# Computed values for crystals that contain selenium: formation energy, maximum zone-centre phonon frequency without LO shift and density

With PBEsol in the unnamed code, the formation energy, maximum zone-centre phonon frequency without LO shift and density were calculated for 14 crystals that contain selenium. The results are listed in the table.

```
crystal      structure  formation energy (eV/atom)  max. phonon at Γ, no LO shift (cm⁻¹)  density (g/cm³)
Ag4TeSe5          I4/m                       −0.05                                   176              7.6
SnPbSeS            R3m                       −0.50                                   185              7.0
Sn5PbSe6          C2/m                       −0.46                                   143              6.6
TaSbSe4           Cmmm                       −0.29                                   229              6.5
CdSn2Se2S         P3m1                       −0.45                                   198              6.2
Ga2Ag2TeSe3       Fmm2                       −0.33                                   250              5.8
Cu2ZnSnSe4       I-42m                       −0.36                                   223              5.7
Y2Se3            P-3m1                       −1.78                                   205              5.3
Al3InSe4         Pm-3m                       −0.40                                   185              5.0
LiGa3As2Se2      P-4m2                       −0.59                                   374              4.8
MgCd3Se2S2        P3m1                       −0.79                                   346              4.7
MgCdSe2           P3m1                       −0.89                                   269              4.5
Mg2Zn3SeS4         R3m                       −1.02                                   399              3.5
BeSeO4             I-4                       −1.37                                   872              3.2
```

A tendency is seen between density and maximum zone-centre phonon frequency without LO shift. Where the density is higher, the maximum zone-centre phonon frequency without LO shift is mostly lower. TaSbSe4 is an exception. Its density is higher than that of Al3InSe4 (6.5 g/cm³ against 5.0 g/cm³). Yet its maximum zone-centre phonon frequency without LO shift, 229 cm⁻¹, is higher than that of Al3InSe4, 185 cm⁻¹. Of all entries, the maximum zone-centre phonon frequency without LO shift of BeSeO4 is highest (872 cm⁻¹). That of Sn5PbSe6 is lowest (143 cm⁻¹).